### Calculated band gaps for crystals of three elements

The band gaps shown for these 9 crystals of three elements come from PW91 calculations run in GPAW. All structures come from an earlier relaxation with rev-vdW-DF2. Unlike the other columns, the mean atomic mass follows directly from the formula.

```
crystal  structure  mean atomic mass (u)  band gap (eV)
WMo3Te8       Pmm2                   124            0.7
GePb7O8         Cm                   103            1.1
In2ICl        Amm2                    98            1.0
CuPb3O4       I4mm                    94            0.5
NbSeS        P-3m1                    68            0.0
Ge2SeS      Pmc2_1                    64            1.0
CuSn3O4       Fmm2                    60            0.4
InB2P3        Cmcm                    38            0.0
AlPN2         C2/m                    21            1.3
```

Sorting the table by band gap leaves the mean atomic mass without a clear pattern.